## Calculated density and mean nearest-neighbour distance for crystals of three elements

Here we have 15 crystals of three elements, and the table gives their density and mean nearest-neighbour distance as we calculate them with MACE-MPA-0 in MACE. The formula alone fixes the mean atomic mass, so that column needs no calculation.

| crystal | structure | density (g/cm³) | mean nearest-neighbour distance (Å) | mean atomic mass (u) |
|---|---|---|---|---|
| NaLi7O4 | P-43m | 2.05 | 2.0454 | 11 |
| LiTi2O4 | spinel | 3.68 | 2.0095 | 24 |
| Na3V6N11 | P4bm | 3.12 | 1.9178 | 26 |
| SnS2O6 | Pa-3 | 3.31 | 1.6234 | 31 |
| VNiO3 | R-3 | 5.11 | 1.9220 | 32 |
| B3BiO6 | C2 | 4.56 | 1.4590 | 34 |
| NbFeO4 | I-4m2 | 4.55 | 2.0101 | 35 |
| ZnSiP2 | I-42d | 3.29 | 2.3051 | 39 |
| Sc2InN3 | P-3m1 | 5.69 | 2.2774 | 41 |
| Nb3VN5 | Cm | 6.74 | 2.0730 | 44 |
| Zn2SO | P4/mmm | 5.63 | 2.3273 | 45 |
| Fe6NiCu | P4/mmm | 8.01 | 2.4876 | 57 |
| Si4GeSn3 | P2 | 4.34 | 2.4927 | 68 |
| Fe5Pt2Os | Cmmm | 13.46 | 2.6296 | 107 |
| InAuSb2 | P3m1 | 7.02 | 2.7565 | 139 |

When the density goes up, the mean atomic mass mostly goes up with it. Take Sc2InN3 and Si4GeSn3. The density of Sc2InN3 is higher, 5.69 g/cm³ against 4.34 g/cm³, but its mean atomic mass, 41 u, is lower than that of Si4GeSn3, 68 u. More room per atom explains it. Si4GeSn3 has 25.90 Å³ per atom and Sc2InN3 has 12.00 Å³. With density equal to mean atomic mass over volume per atom, that is enough to make Si4GeSn3 less dense, even though its atoms are heavier. Another pair that doesn't fit is VNiO3 and ZnSiP2. If you put their numbers side by side, the density is 5.11 g/cm³ for VNiO3 and 3.29 g/cm³ for ZnSiP2, so VNiO3 has the higher density. The mean atomic mass, though, is 32 u for VNiO3 and 39 u for ZnSiP2, which makes it lower for VNiO3. Why is ZnSiP2 less dense than VNiO3 when its atoms are heavier? It comes down to room. The volume per atom of ZnSiP2 is 19.59 Å³, while that of VNiO3 is 10.25 Å³, and density is mass over volume per atom. The density runs from 2.05 g/cm³ for NaLi7O4 up to 13.46 g/cm³ for Fe5Pt2Os.